### Band gaps of crystals of 5 elements

For 10 crystals of 5 elements, the band gaps were calculated with optB88-vdW using SIESTA 5.4.2. The results are collected in the following table. All calculations used structures that had previously been relaxed with PBE+D3(BJ). Unlike the other columns, the mean atomic mass is derived from the formula alone and not from the calculations.

| crystal | structure | band gap (eV) | mean atomic mass (u) |
|---|---|---|---|
| TiWMo2Te2Se6 | Cm | 0.00 | 96.05 |
| SbAsSeSI2 | P2_1 | 1.27 | 93.59 |
| SbAsSeSI2 | Pm | 1.19 | 93.59 |
| Al2GaIn3Se3S3 | Cm | 1.06 | 66.77 |
| Sr2CdFe2Sb2O8 | I4/mmm | 0.00 | 51.39 |
| Sr2ZnFe2Sb2O8 | I4/mmm | 0.00 | 48.25 |
| Sr2CaFe2Sb2O8 | I4/mmm | 0.00 | 46.57 |
| Sr2MgFe2Sb2O8 | I4/mmm | 0.00 | 45.52 |
| AlGa3B4P4N4 | P-6m2 | 0.29 | 28.71 |
| CuH4C5SN3 | P2_1 | 1.31 | 14.41 |

No clear relation between mean atomic mass and band gap can be seen in this table.